Table: electron affinity, band gap and ionisation energy for single layers

Runs with PBEsol in VASP give the electron affinity, band gap and ionisation energy of 8 single layers shown below.

```
crystal    electron affinity (eV)  band gap (eV)  ionisation energy (eV)
Ge5P6C                        5.0           0.62                    5.65
CrCoS2Br2                     5.5           0.00                    5.62
SbP                           3.7           0.25                    4.00
W3Te2Se4                      3.5           1.43                    4.92
ZrTi2S6                       5.7           0.20                    5.88
Al4Se3S                       4.0           1.96                    5.96
PtS2                          4.5           1.78                    6.33
TiPtSe2S2                     5.1           0.16                    5.28
```

Of all entries, Al4Se3S has the largest band gap, 1.96 eV, and CrCoS2Br2 the smallest, 0.00 eV. As a rule, where the band gap is larger, the electron affinity is smaller. Compare Al4Se3S with W3Te2Se4: the band gap of Al4Se3S is larger at 1.96 eV (against 1.43 eV), but its electron affinity of 4.0 eV is larger than the 3.5 eV of W3Te2Se4.